The values of transverse speed of sound, Poisson's ratio, minimum optical phonon frequency and mean nearest-neighbour distance in the table come from PET-OMat-S+D3(BJ) calculations in UPET on 11 crystals that contain indium.

| crystal | transverse speed of sound (km/s) | Poisson's ratio | min. optical phonon at Γ (cm⁻¹) | mean nearest-neighbour distance (Å) |
|---|---|---|---|---|
| InAgHg2Te4 (I-42m) | 1.385 | 0.3553 | 21.4 | 2.7896 |
| In5CuSe4S4 (Cmm2) | 1.902 | 0.2820 | 38.4 | 2.4674 |
| GaIn2Sb3 (I-4m2) | 1.916 | 0.2995 | 35.3 | 2.7544 |
| GaInSb2 (Pmc2_1) | 1.988 | 0.2863 | 26.0 | 2.7004 |
| CuInS2 (P-4m2) | 2.237 | 0.3517 | 58.9 | 2.3422 |
| In5As3P2 (C2) | 2.310 | 0.2904 | 61.4 | 2.5831 |
| GaIn5P6 (P3m1) | 2.610 | 0.2965 | 33.3 | 2.4995 |
| AlGa2In3P6 (P3m1) | 2.952 | 0.2813 | 36.2 | 2.4183 |
| Al5InAs6 (C222) | 3.011 | 0.2740 | 61.3 | 2.4694 |
| Al2InAsP2 (I-4m2) | 3.169 | 0.2874 | 75.4 | 2.4167 |
| ScAl2InN4 (P4/mmm) | 5.215 | 0.2146 | -90.1 | 2.1400 |

The table places ScAl2InN4 at the top in transverse speed of sound, with 5.215 km/s, and InAgHg2Te4 at the bottom, with 1.385 km/s. Crystals with a higher transverse speed of sound mostly have a smaller mean nearest-neighbour distance. Al5InAs6 and CuInS2 run against this tendency: Al5InAs6 has the higher transverse speed of sound of the two (3.011 km/s against 2.237 km/s), yet its mean nearest-neighbour distance, 2.4694 Å, is larger than that of CuInS2, 2.3422 Å. The tendency also fails for In5As3P2 and In5CuSe4S4. Here In5As3P2 reaches 2.310 km/s in transverse speed of sound against 1.902 km/s for In5CuSe4S4, so its transverse speed of sound is higher, yet its mean nearest-neighbour distance is larger, with 2.5831 Å against 2.4674 Å. For the 4 crystals that contain aluminium, the mean transverse speed of sound is 3.587 km/s, while the remaining crystals average 2.050 km/s. We report imaginary phonon frequencies as negative values in the table. Any such value means that the structure is not stable in this form.